Maximum zone-centre phonon frequency without LO shift, shear modulus, bulk modulus and volume per atom for a set of crystals that contain phosphorus

For 10 crystals that contain phosphorus, the table gives the maximum zone-centre phonon frequency without LO shift, shear modulus, bulk modulus and volume per atom as obtained from GFN1-xTB calculations carried out with tblite 0.8.0.

```
crystal             max. phonon at Γ, no LO shift (cm⁻¹)  shear modulus (GPa)  bulk modulus (GPa)  volume per atom (Å³)
Al2Ga4SbP5 (Pm)                                   416.98                   35               69.33                22.774
Al5GaAs3P3 (P3m1)                                 430.67                   33               67.37                21.710
Al4As3P (Cm)                                      392.95                   30               67.80                21.542
Al5As2P3 (Imm2)                                   417.19                   34               68.85                21.469
Ga2In3As4P (R3m)                                  361.48                   17               59.61                25.355
Al3In2P5 (Imm2)                                   391.91                   32               69.55                23.276
Al2GaInP4 (R3m)                                   406.53                   33               70.20                22.735
AlGa2In2P5 (I-4m2)                                388.81                   33               71.91                23.539
Ga4SbAs2P (Cm)                                    301.48                   29               59.17                24.761
Al8AsP7 (Pmm2)                                    419.09                   36               68.81                21.449
```

- The maximum zone-centre phonon frequency without LO shift and the volume per atom run roughly against each other: a higher maximum zone-centre phonon frequency without LO shift usually comes with a smaller volume per atom.
- Al2Ga4SbP5 and Al4As3P go against this trend. Al2Ga4SbP5 has the higher maximum zone-centre phonon frequency without LO shift of the two (416.98 cm⁻¹ against 392.95 cm⁻¹), yet its volume per atom, 22.774 Å³, is larger than that of Al4As3P, 21.542 Å³.
- A further exception is found for Al5GaAs3P3 and Al5As2P3. The maximum zone-centre phonon frequency without LO shift of Al5GaAs3P3 is higher (430.67 cm⁻¹ against 417.19 cm⁻¹), yet its volume per atom is larger (21.710 Å³ against 21.469 Å³).
- The mean volume per atom is 23.479 Å³ for the 6 crystals that contain gallium and 21.934 Å³ for all other crystals in the table.